The following values of distance to the site's neighbours and change in volume per atom were obtained by calculation for 12 point defects in crystals that contain nickel. All calculations used SevenNet-0 as implemented in SevenNet 0.13.0.

| crystal | crystal structure | defect | mean distance to neighbours (Å) | change in volume (%) |
|---|---|---|---|---|
| Mn3NiTe4 | P2/m | 6.25% Sb | 2.75 | -0.1 |
| Fe5Co2Ni2Pt | P4mm | 5% Au | 2.62 | 2.1 |
| Mn2NiPdSb2 | R3m | 25% V, +2% biaxial strain in the (0001) plane | 2.60 | -0.6 |
| Co3Ni3Pt2 | P-4m2 | 16.7% Cu, +0.8% biaxial strain in the (001) plane | 2.59 | 0.7 |
| CaMgNi4 | F-43m | Au-doped, cell of 24 atoms | 2.59 | 2.4 |
| CoNiRu2 | Pmmm | 25% Fe | 2.55 | -3.0 |
| NiSb3 | Im-3 | 25% Fe | 2.53 | -1.0 |
| AlNi6Cu | P4/mmm | Zn-doped, cell of 32 atoms | 2.52 | 0.5 |
| NiCu3 | Fm-3m | Mn-doped, cell of 32 atoms | 2.51 | 0.9 |
| NiSi2 | I4/mmm | Mn-doped, −0.75% biaxial strain in the (001) plane, cell of 24 atoms | 2.33 | -0.2 |
| Al2NiO4 | spinel | Ge-doped, cell of 56 atoms | 1.93 | 0.5 |
| Fe3NiB4 | Pm | 25% C | 1.63 | 0.3 |

In this table the change in volume per atom and the distance to the site's neighbours show no clear relation. Of all entries, Au-doped CaMgNi4 has the largest change in volume per atom (2.4 %) and CoNiRu2 with 25% Fe the smallest (-3.0 %).